Calculated values of gap between filled and empty levels and maximum atomic spin moment for point defects in crystals that contain oxygen

The table lists the gap between filled and empty levels and maximum atomic spin moment of 10 point defects in crystals that contain oxygen, calculated with optB86b-vdW in VASP. The crystal structures had been relaxed with HSE06 before these calculations.

```
crystal    crystal structure                                      defect  gap between filled and empty levels (eV)  max. spin moment of an atom (μB)
TiO2                I4_1/amd                  Bi-doped, cell of 30 atoms                                      0.09                               0.2
HfO2                P4_2/nmc                  Bi-doped, cell of 48 atoms                                      0.16                               0.2
Sr2GeO4                 Ama2                  La-doped, cell of 28 atoms                                      0.15                               0.2
MgGeO3                   R-3                   P-doped, cell of 40 atoms                                      0.81                               0.4
Ti3PbO7               P2_1/m                  Ag-doped, cell of 44 atoms                                      0.08                               0.4
Ta3NbO10                  P1  Ta vacancy (site 1 of 3), cell of 27 atoms                                      1.13                               0.4
Bi2S3O12                C2/c                   P-doped, cell of 34 atoms                                      1.18                               0.4
La2MgHfO6             P2_1/c                   N-doped, cell of 40 atoms                                      0.54                               0.5
Nb2O5                   C2/c                  Zr-doped, cell of 28 atoms                                      0.30                               0.5
SiO2                  rutile                  Ir-doped, cell of 48 atoms                                      0.05                               0.6
```

The gap between filled and empty levels and the maximum atomic spin moment showed no evident connection across these crystals. The gap between filled and empty levels was largest for P-doped Bi2S3O12, with 1.18 eV, and smallest for Ir-doped SiO2, with 0.05 eV.